## Crystals of space group Pmm2: density and mean nearest-neighbour distance

Here are the density and mean nearest-neighbour distance of 10 crystals of space group Pmm2, as obtained from PBEsol calculations with Quantum ESPRESSO 7.5.

| crystal | density (g/cm³) | mean nearest-neighbour distance (Å) |
|---|---|---|
| Al2GaInSb4 | 4.981 | 2.673 |
| La2HSe2I | 5.908 | 2.684 |
| Co2NiPtSi2Ge2 | 9.442 | 2.364 |
| Zr2HfNbO8 | 7.457 | 2.058 |
| Nb3AlPtMo3 | 10.287 | 2.578 |
| ZrHf2NbO8 | 8.599 | 2.058 |
| Pb2TeS | 7.839 | 2.964 |
| ZnCd3Se2S2 | 5.212 | 2.466 |
| TaNb3Bi4 | 11.977 | 2.855 |
| CuAg2SbSe4 | 5.962 | 2.474 |

For this set, knowing the density tells you little about the mean nearest-neighbour distance.